Table of band gap and effective electron mass for crystals that contain magnesium

Below you find the band gap and effective electron mass of 16 crystals that contain magnesium. None of these values were measured. They were calculated with PBE in SIESTA. One column is different from the others. The mean atomic mass comes from the formula, not from the calculations.

```
crystal	mean atomic mass (u)	band gap (eV)	electron mass (mₑ)
MgO (rock salt)	20.2	4.22	0.326
MgCdHg2Te4 (Pc)	131.0	0.31	0.033
Mg4SiSnO8 (P2/m)	26.6	3.13	0.335
Mg2ZnCdO4 (Amm2)	36.3	1.52	0.255
MgZnIn4O8 (F-43m)	48.4	1.48	0.194
MgZn3O4 (Amm2)	35.6	1.43	0.225
Na2MgMn3O8 (R-3m)	25.9	1.10	1.478
MgMoPb2O6 (I4/m)	63.1	1.51	0.980
Mg2Hg2Te3Se (Fmm2)	113.9	0.67	0.072
MgAl2O4 (spinel)	20.3	4.99	0.394
Mg2BeO3 (Imm2)	17.6	3.94	0.364
Mg4TeSe3 (P-43m)	57.7	2.18	0.204
Mg2ScTaO6 (Pmm2)	37.1	2.56	0.453
Mg2Cd2HgTe5 (P3m1)	111.2	0.64	0.086
K2MgO2 (Immm)	26.9	1.13	0.356
MgZnAl4O8 (F-43m)	23.3	4.32	0.345
```

- Which crystal has the largest band gap? The answer is MgAl2O4, with 4.99 eV. The smallest band gap is found for MgCdHg2Te4, with 0.31 eV.
- The band gap and the mean atomic mass tend to move in opposite directions. Where the band gap is larger, the mean atomic mass is usually lower. A few crystals may not follow this.
- Be careful with this trend. For Mg4TeSe3, the band gap is 2.18 eV and the mean atomic mass is 57.7 u. For Na2MgMn3O8, the band gap is 1.10 eV and the mean atomic mass is 25.9 u. Here the larger band gap comes with a mean atomic mass that is higher.
- The table contains 3 crystals that contain mercury. For these, the mean band gap comes to 0.54 eV. For all others it comes to 2.58 eV.